Computed values of mean nearest-neighbour distance and density for crystals that contain indium

The table lists the mean nearest-neighbour distance and density of 19 crystals that contain indium, calculated with PBE in CP2K 2026.2. The mean atomic mass requires no calculation of the crystal. It follows from the formula alone.

```
crystal	structure	mean nearest-neighbour distance (Å)	density (g/cm³)	mean atomic mass (u)
In4CoAu	R-3m	2.6997	8.83	119
In4Sb2PN	R3m	2.5527	5.42	93
Ga2In2AsP3	Cm	2.4557	4.56	67
InI	zinc blende	3.4164	3.27	121
In2O3	R-3	2.1592	6.48	56
In4SbAs2P	I-42m	2.6584	5.16	95
GaInN2	R-3m	2.2246	7.65	53
InGeSbS4	I-4m2	2.6707	4.50	62
AlGaInAs3	Imm2	2.5288	4.70	73
In3AsP2	C222	2.6078	4.81	80
In4BiAsP2	R3m	2.6582	5.45	101
TaInGe2O6	P4/mmm	2.1323	6.58	54
AlIn2Sb3	I-4m2	2.8004	4.97	104
InCd	WC type	3.2966	7.26	114
In2Ni3Au	I4mm	2.5583	10.10	100
Al3Ga2InSb6	C2	2.7126	4.70	89
Al2InAs3	P3m1	2.5123	4.25	66
InB4Sb5	R3m	2.3658	5.82	77
Lu3InN	Pm-3m	2.5368	10.55	131
```

With 10.55 g/cm³, Lu3InN has the highest density of all, while the density of InI, 3.27 g/cm³, is the lowest in the table. Between density and mean nearest-neighbour distance, the values in the table reveal no clear connection. Averaged over the 3 crystals that contain nitrogen, the density is 7.87 g/cm³. Over the remaining crystals it is 5.71 g/cm³.